Calculated values of elastic constant C44, longitudinal speed of sound and maximum zone-centre phonon frequency without LO shift for crystals that contain oxygen

Using MACE-MPA-0 in MACE 0.3.16, we calculated the elastic constant C44, longitudinal speed of sound and maximum zone-centre phonon frequency without LO shift of 9 crystals that contain oxygen, which the table below summarizes.

```
crystal,C44 (GPa),longitudinal speed of sound (km/s),"max. phonon at Γ, no LO shift (cm⁻¹)"
ScCrO3 (R32),96,8.46,627.3
ScAl2BiO6 (P-3m1),121,6.74,765.8
MgCuO2 (R3m),26,6.21,530.5
Lu2GaInO6 (P-6m2),85,5.56,661.2
ZrCdO3 (R-3),27,5.54,594.6
LuTaO4 (I-4m2),31,5.40,670.3
ZnSn2PbO6 (R3),54,5.36,656.9
CaMgPt3O8 (R3m),22,4.69,588.8
Ba3CaN2O (P4/mmm),20,4.07,367.4
```

Crystals with a higher maximum zone-centre phonon frequency without LO shift tend to have a higher elastic constant C44 as well. Compared with ScCrO3, LuTaO4 has a higher maximum zone-centre phonon frequency without LO shift (670.3 cm⁻¹ against 627.3 cm⁻¹) but a lower elastic constant C44 (31 GPa against 96 GPa), contrary to the trend.

The maximum zone-centre phonon frequency without LO shift spans from 367.4 cm⁻¹ for Ba3CaN2O to 765.8 cm⁻¹ for ScAl2BiO6. Although their maximum zone-centre phonon frequency without LO shift is almost equal, at 661.2 cm⁻¹ for Lu2GaInO6 and 670.3 cm⁻¹ for LuTaO4, the two differ clearly in elastic constant C44: 85 GPa against 31 GPa.